For 9 crystals that contain mercury we calculated the effective hole mass and formation energy with PBE in VASP 6.6.1, and the table collects the results.

| crystal | structure | hole mass (mₑ) | formation energy (eV/atom) |
|---|---|---|---|
| Be3HgTe2S2 | R3m | 0.325 | -0.3734 |
| Be3HgO4 | Amm2 | 1.080 | -1.8440 |
| Zn4Cd3HgSe8 | R3m | 0.122 | -0.5852 |
| Zn5Hg3S8 | P3m1 | 0.315 | -0.5129 |
| MgZn2Hg3S6 | P3m1 | 0.209 | -0.5327 |
| Zn3Be2Hg3S8 | P3m1 | 0.424 | -0.5040 |
| Cd3HgSb4S8Cl4 | Pm | 1.886 | -0.5203 |
| Zn7HgS8 | P3m1 | 0.394 | -0.7055 |
| MgZn3HgTe5 | R3m | 0.160 | -0.4646 |

If you scan the formation energy column, the top value belongs to Be3HgTe2S2 with -0.3734 eV/atom and the bottom value to Be3HgO4 with -1.8440 eV/atom. Knowing the effective hole mass of a crystal here doesn't let you guess its formation energy. There is no clear pattern between them. Group the crystals into those that contain sulfur, 6 of them, and the others. The mean formation energy is -0.5248 eV/atom for the first group and -0.9646 eV/atom for the second.